Crystals of space group C2/m compared by volume per atom and effective hole mass

For each of 9 crystals of space group C2/m the table gives volume per atom and effective hole mass from r2SCAN+D3(BJ) calculations run in GPAW.

| crystal | volume per atom (Å³) | hole mass (mₑ) |
|---|---|---|
| GaSe | 25.03 | 0.32 |
| MoSeS | 19.20 | 0.84 |
| BiI | 40.88 | 0.49 |
| Ga2SeS | 23.13 | 0.38 |
| InSe | 26.59 | 0.32 |
| ZrHfS4 | 22.46 | 0.79 |
| AlSe | 26.02 | 0.46 |
| ZrSn2S6 | 22.94 | 1.17 |
| W2Se3S | 19.84 | 0.79 |

A larger effective hole mass generally goes with a smaller volume per atom here, though not in every case. An exception: BiI has a larger effective hole mass than GaSe (0.49 mₑ against 0.32 mₑ), yet its volume per atom is larger (40.88 Å³ against 25.03 Å³).

The volume per atom ranges from 19.20 Å³ for MoSeS to 40.88 Å³ for BiI. The 5 crystals that contain sulfur have a mean volume per atom of 21.51 Å³, the others one of 29.63 Å³.